**Volume per atom, bulk modulus, longitudinal speed of sound and transverse speed of sound of crystals of four elements**

The table gives calculated volume per atom, bulk modulus, longitudinal speed of sound and transverse speed of sound for 18 crystals of four elements. The calculations were done in UPET at the PET-OMat-S level.

<table>
<tr><th>crystal</th><th>structure</th><th>volume per atom (Å³)</th><th>bulk modulus (GPa)</th><th>longitudinal speed of sound (km/s)</th><th>transverse speed of sound (km/s)</th></tr>
<tr><td>HfNb2Mo3N6</td><td>P-62m</td><td>10.7</td><td>322.01</td><td>7.751</td><td>4.4</td></tr>
<tr><td>Hf5NbCN5</td><td>P3m1</td><td>11.7</td><td>254.59</td><td>5.958</td><td>3.4</td></tr>
<tr><td>Cr4GaSiC2</td><td>P-6m2</td><td>10.9</td><td>183.06</td><td>7.193</td><td>4.1</td></tr>
<tr><td>VSi5SnC5</td><td>Cm</td><td>12.1</td><td>164.70</td><td>8.589</td><td>5.1</td></tr>
<tr><td>NbVAsP</td><td>Imm2</td><td>15.8</td><td>156.07</td><td>6.474</td><td>3.7</td></tr>
<tr><td>PdPt3Si3Ge</td><td>Pm</td><td>15.6</td><td>156.02</td><td>4.538</td><td>2.2</td></tr>
<tr><td>Sr2MnFeO6</td><td>P4/mmm</td><td>11.8</td><td>123.69</td><td>6.658</td><td>4.0</td></tr>
<tr><td>Mn3NiPdPt</td><td>Pmm2</td><td>14.2</td><td>117.19</td><td>4.114</td><td>2.0</td></tr>
<tr><td>AlFe4Pd2Bi</td><td>R3m</td><td>15.0</td><td>109.69</td><td>4.066</td><td>1.9</td></tr>
<tr><td>Al3Ga3Bi2N4</td><td>Cm</td><td>16.2</td><td>89.78</td><td>4.845</td><td>2.7</td></tr>
<tr><td>AlGa3In2P6</td><td>Pm</td><td>22.6</td><td>69.77</td><td>5.564</td><td>3.2</td></tr>
<tr><td>ErYZnCd</td><td>F-43m</td><td>24.4</td><td>55.80</td><td>3.543</td><td>1.9</td></tr>
<tr><td>Al2GaInSb4</td><td>P1</td><td>31.6</td><td>44.66</td><td>4.037</td><td>2.3</td></tr>
<tr><td>CoCu2SnTe4</td><td>C2</td><td>28.2</td><td>42.41</td><td>3.261</td><td>1.6</td></tr>
<tr><td>Pb8Te4SeS3</td><td>R-3m</td><td>31.5</td><td>40.80</td><td>2.997</td><td>1.7</td></tr>
<tr><td>CaLiAlAs2</td><td>Pmmm</td><td>26.9</td><td>35.28</td><td>4.326</td><td>2.1</td></tr>
<tr><td>Na3SbSe3S</td><td>R3m</td><td>26.5</td><td>17.51</td><td>2.726</td><td>1.4</td></tr>
<tr><td>Cs2SnPbI6</td><td>Pmn2_1</td><td>47.9</td><td>9.26</td><td>1.798</td><td>1.0</td></tr>
</table>

When we compare the volume per atom with the bulk modulus, we see that a larger volume per atom usually comes with a lower bulk modulus. Al2GaInSb4 and Na3SbSe3S depart from this pattern. The volume per atom is larger for Al2GaInSb4 (31.6 Å³) than for Na3SbSe3S (26.5 Å³), yet the bulk modulus of Al2GaInSb4, at 44.66 GPa, is higher than the 17.51 GPa found for Na3SbSe3S.

The same thing happens with NbVAsP and Mn3NiPdPt. Even though NbVAsP has the larger volume per atom, at 15.8 Å³ versus 14.2 Å³, its bulk modulus is higher: 156.07 GPa for NbVAsP and 117.19 GPa for Mn3NiPdPt. The 3 crystals that contain niobium have a mean bulk modulus of 244.22 GPa, compared with 83.97 GPa for the others.